Here we look at 12 crystals that contain arsenic. For each one, the elastic constant C44, maximum zone-centre phonon frequency without LO shift and formation energy were calculated with SevenNet-0, using SevenNet 0.13.0. These results do not show whether each crystal can be made in practice, and some of them are known only on paper.

```
crystal        structure  C44 (GPa)  max. phonon at Γ, no LO shift (cm⁻¹)  formation energy (eV/atom)
ZnInNiAs            P3m1         11                                 257.1                     -0.1661
Ca4As2S             P3m1          8                                 286.6                     -1.1066
LaGdAs2O8          I-4m2         40                                 818.9                     -2.3908
NiGeAs      half-Heusler         12                                 169.2                     -0.2114
Li2Fe2AsP           P4mm         20                                 325.1                     -0.5797
In3TlAs4            P3m1         14                                 197.4                     -0.1497
Al2GaBAs4           P3m1         27                                 538.8                     -0.1868
Al2Ga4AsN5          P3m1         23                                 723.4                     -0.6383
CaInAsSe             R3m          5                                 198.4                     -0.9212
GdMn2AlAs           I4mm         38                                 345.4                     -0.5046
EuSnAsN             P3m1          5                                 356.8                     -0.0696
Rb4AsF              R-3m         10                                 285.5                     -0.8778
```

The formation energy ranges from -2.3908 eV/atom for LaGdAs2O8 up to -0.0696 eV/atom for EuSnAsN. For these crystals, the formation energy and the maximum zone-centre phonon frequency without LO shift do not appear to be related in any clear way.